Each row is one of 10 carbon vacancies, with its outward shift of the neighbours and maximum shift of a host atom as calculated with MACE-MPA-0 in MACE 0.3.16.

```
crystal      crystal structure                                      defect  mean outward shift of neighbours (Å)  max. shift of a host atom (Å)
ScZr2CN2                  P3m1                 C vacancy, cell of 23 atoms                                 0.083                           0.09
Zr4CN3                    R-3m                 C vacancy, cell of 31 atoms                                 0.064                           0.06
TiTa3C4                  Pm-3m  C vacancy (next to 6 Ta), cell of 31 atoms                                 0.056                           0.06
Ti3Ta3Al2C4               P3m1   C vacancy (site 2 of 4), cell of 47 atoms                                 0.030                           0.04
ZrSiC2                  P6_3mc   C vacancy (4-fold site), cell of 31 atoms                                 0.024                           0.32
Si5SnC6                   P3m1   C vacancy (site 1 of 6), cell of 47 atoms                                -0.048                           0.12
SiC                     P6_3mc   C vacancy (site 2 of 2), cell of 31 atoms                                -0.051                           0.07
Si9SnC2                     Cm  C vacancy (next to 4 Si), cell of 35 atoms                                -0.226                           1.64
Ge3C                      P3m1                 C vacancy, cell of 35 atoms                                -0.230                           1.58
LaC2                    I4/mmm                 C vacancy, cell of 23 atoms                                -0.471                           0.47
```

Of all the crystals here, the C vacancy in Si9SnC2 gives the largest maximum shift of a host atom, 1.64 Å, and the C vacancy in Ti3Ta3Al2C4 the smallest maximum shift of a host atom, 0.04 Å. As a rough rule in this table, a larger maximum shift of a host atom goes along with a smaller outward shift of the neighbours, with some exceptions. Take the C vacancy in ScZr2CN2 and the C vacancy in Ti3Ta3Al2C4, though. The maximum shift of a host atom of the C vacancy in ScZr2CN2 is larger, 0.09 Å to 0.04 Å, but its outward shift of the neighbours, at 0.083 Å, is larger than the 0.030 Å of the C vacancy in Ti3Ta3Al2C4.